# The mean nearest-neighbour distance, surface energy and density of states near the Fermi level of films with (110) faces

Calculations with vdW-DF-cx in SIESTA give the mean nearest-neighbour distance, surface energy and density of states near the Fermi level for each of the 9 films with (110) faces in the table.

\begin{tabular}{lrrrrr}
\hline
crystal & crystal structure & film & mean nearest-neighbour distance (Å) & surface energy (J/m²) & DOS within 0.2 eV of the Fermi level (states/eV per atom) \\
\hline
NiPt(110) & P4/mmm & 13.3 Å & 2.589 & 2.80 & 1.62 \\
Co3Ni(110) & P4/mmm & 5.2 Å & 2.417 & 3.38 & 1.50 \\
PtRu(110) & P4/mmm & 9.5 Å & 2.649 & 3.08 & 1.42 \\
V2MnCo(110) & P4/mmm & 4.0 Å & 2.308 & 3.02 & 0.95 \\
MnNi(110) & CsCl type & 8.3 Å & 2.439 & 2.46 & 0.62 \\
HfRu(110) & CsCl type & 13.6 Å & 2.734 & 2.80 & 0.53 \\
YBi(110) & rock salt & 6.6 Å & 3.081 & 1.27 & 0.48 \\
Al(110) & fcc & 14.2 Å & 2.827 & 1.28 & 0.43 \\
GaBi(110) & zinc blende & 6.7 Å & 2.779 & 0.49 & 0.13 \\
\hline
\end{tabular}

As a tendency, a higher density of states near the Fermi level goes with a higher surface energy. A few crystals may depart from it. Not every pair follows the tendency. NiPt(110) has the higher density of states near the Fermi level (1.62 states/eV per atom, compared with 1.42 states/eV per atom for PtRu(110)), yet its surface energy is lower (2.80 J/m², compared with 3.08 J/m²). Averaged over the 3 crystals that contain nickel, the density of states near the Fermi level comes to 1.25 states/eV per atom, compared with 0.66 states/eV per atom for the rest.